### Computed density and mean nearest-neighbour distance for crystals that contain aluminium

For 10 crystals that contain aluminium, the density and mean nearest-neighbour distance given below were calculated with PET-OMat-S in UPET 0.3.1.

```
crystal         structure  density (g/cm³)  mean nearest-neighbour distance (Å)
Al2CuO4            spinel            4.441                                 1.93
La2VAlO6           P4/mmm            6.381                                 2.07
Al3Ga2In3As2P6         P1            3.978                                 2.43
Y2AlGaCo8            Cmmm            7.236                                 2.49
Al4SbAs3             Amm2            3.749                                 2.51
Al2BSb3             I-4m2            4.562                                 2.53
AlGaIn2As4          P-42m            4.899                                 2.55
AlMoGe             P3_212            7.119                                 2.63
Sr2Al2GaGe           Pmm2            3.885                                 2.83
CaAl2Pb2            P-3m1            5.940                                 2.95
```

Between the mean nearest-neighbour distance and the density of these crystals there is no clear connection. The 3 crystals that contain arsenic have a mean density of 4.209 g/cm³, the others one of 5.652 g/cm³.